This page collects calculated ionisation energy, surface energy, minimum direct gap and mean nearest-neighbour distance for 6 films that contain sulfur. The calculations used PBE in VASP 6.6.1.

| crystal | crystal structure | film | ionisation energy (eV) | surface energy (J/m²) | minimum direct gap (eV) | mean nearest-neighbour distance (Å) |
|---|---|---|---|---|---|---|
| SnPb2SeS2(11-20) | P3m1 | 4.3 Å | 4.629 | 0.142 | 1.57 | 2.7132 |
| TiS2(001) | Fd-3m | 4.9 Å | 6.021 | 0.329 | 0.92 | 2.2989 |
| Mg2ZnCdS4(11-20) | P3m1 | 10.1 Å | 6.178 | 0.420 | 2.47 | 2.3969 |
| ZnCdHg2S4(010) | Cm | 8.2 Å | 5.839 | 0.223 | 1.23 | 2.4182 |
| InCuSeS(11-20) | P3m1 | 4.0 Å | 5.062 | 0.202 | 0.97 | 2.3497 |
| CdHg4S5(100) | I-4m2 | 6.4 Å | 5.598 | 0.233 | 0.90 | 2.5273 |

On the whole, the surface energy is higher in crystals whose ionisation energy is higher. An example against the trend: ZnCdHg2S4(010) has an ionisation energy of 5.839 eV, CdHg4S5(100) one of 5.598 eV. The surface energy of ZnCdHg2S4(010) is 0.223 J/m², which is lower than 0.233 J/m² for CdHg4S5(100).